**Elemental crystals, computed shear modulus, longitudinal speed of sound and transverse speed of sound**

Below are shear modulus, longitudinal speed of sound and transverse speed of sound of 8 elemental crystals. The values come from LDA calculations run in SIESTA.

| crystal | structure | shear modulus (GPa) | longitudinal speed of sound (km/s) | transverse speed of sound (km/s) |
|---|---|---|---|---|
| C | diamond | 536 | 18.2 | 12.3 |
| Mg | R-3m | 23 | 6.2 | 3.5 |
| Si | Pm-3m | 27 | 6.9 | 3.0 |
| Nb | Fd-3m | 48 | 5.4 | 2.4 |
| Te | C2/m | 11 | 3.3 | 1.3 |
| Ge | Pm-3m | 26 | 4.2 | 2.0 |
| Mg | hcp | 23 | 6.3 | 3.5 |
| Tc | fcc | 158 | 6.9 | 3.7 |

Shear modulus ranges from 11 GPa for Te to 536 GPa for C. Crystals with a higher longitudinal speed of sound mostly have a higher shear modulus as well. An exception: Mg (hcp) has a higher longitudinal speed of sound than Nb (6.3 km/s, 5.4 km/s), while its shear modulus of 23 GPa is lower than the 48 GPa of Nb.